This table contains ionisation energy and electron affinity of 7 films that contain tellurium. The values come from r2SCAN calculations run in the unnamed code. The crystal structures were relaxed with PBEsol beforehand.

```json
[
  {"crystal": "ZnBe2CdTe3Se(010)", "crystal structure": "Cm", "film": "4.1 Å", "ionisation energy (eV)": 5.83, "electron affinity (eV)": 2.726},
  {"crystal": "Zn2Cd2TeS3(11-20)", "crystal structure": "P3m1", "film": "6.1 Å", "ionisation energy (eV)": 5.78, "electron affinity (eV)": 3.514},
  {"crystal": "AlAuTe2(11-20)", "crystal structure": "P3m1", "film": "4.4 Å", "ionisation energy (eV)": 5.72, "electron affinity (eV)": 3.524},
  {"crystal": "ScZn2Te3H(11-20)", "crystal structure": "P-6m2", "film": "7.8 Å", "ionisation energy (eV)": 5.45, "electron affinity (eV)": 4.484},
  {"crystal": "Ag2Te(010)", "crystal structure": "P2_1/c", "film": "8.8 Å", "ionisation energy (eV)": 4.88, "electron affinity (eV)": 4.750},
  {"crystal": "Mn2TeSe(11-20)", "crystal structure": "R3m", "film": "8.5 Å", "ionisation energy (eV)": 4.80, "electron affinity (eV)": 4.419},
  {"crystal": "Sn2Pb3Te4Se(100)", "crystal structure": "I4mm", "film": "4.5 Å", "ionisation energy (eV)": 4.72, "electron affinity (eV)": 3.550}
]
```

Crystals with a higher ionisation energy tend to have a smaller electron affinity. The tendency does not hold for ScZn2Te3H(11-20) compared with Sn2Pb3Te4Se(100). With ionisation energy values of 5.45 eV and 4.72 eV, their electron affinities are 4.484 eV and 3.550 eV, so the electron affinity of ScZn2Te3H(11-20) is larger. Of all entries, Ag2Te(010) shows the largest electron affinity (4.750 eV) and ZnBe2CdTe3Se(010) the smallest (2.726 eV).